### Calculated elastic constant C13, entropy at 298 K and elastic constant C11 for crystals of space group P-3m1

The table below lists the elastic constant C13, entropy at 298 K and elastic constant C11 of 8 crystals of space group P-3m1, all calculated with PET-OMAD-S in UPET 0.3.1.

| crystal | C13 (GPa) | entropy at 298 K (J/(K·mol of atoms)) | C11 (GPa) |
|---|---|---|---|
| CdPb2Te3 | 35 | 54.1 | 63.7 |
| CdPb2Se3 | 44 | 50.0 | 79.6 |
| SnPb2S3 | 45 | 45.5 | 86.5 |
| CdPb2S3 | 50 | 43.4 | 88.1 |
| Ga3Ni2 | 75 | 32.8 | 204.8 |
| Al3Ni2 | 64 | 23.6 | 240.6 |
| HfTaC2 | 155 | 22.0 | 446.6 |
| CaMg2N2 | 58 | 17.6 | 225.5 |

- Compare the entropy at 298 K with the elastic constant C11: where the first is higher, the second is usually lower.
- Al3Ni2 and CaMg2N2 go against this. The entropy at 298 K is higher for Al3Ni2 (23.6 J/(K·mol of atoms)) than for CaMg2N2 (17.6 J/(K·mol of atoms)), whereas the elastic constant C11 of Al3Ni2, 240.6 GPa, is higher than that of CaMg2N2, 225.5 GPa.
- If we take only the 4 crystals that contain lead, we find a mean entropy at 298 K of 48.2 J/(K·mol of atoms), compared with 24.0 J/(K·mol of atoms) for all others.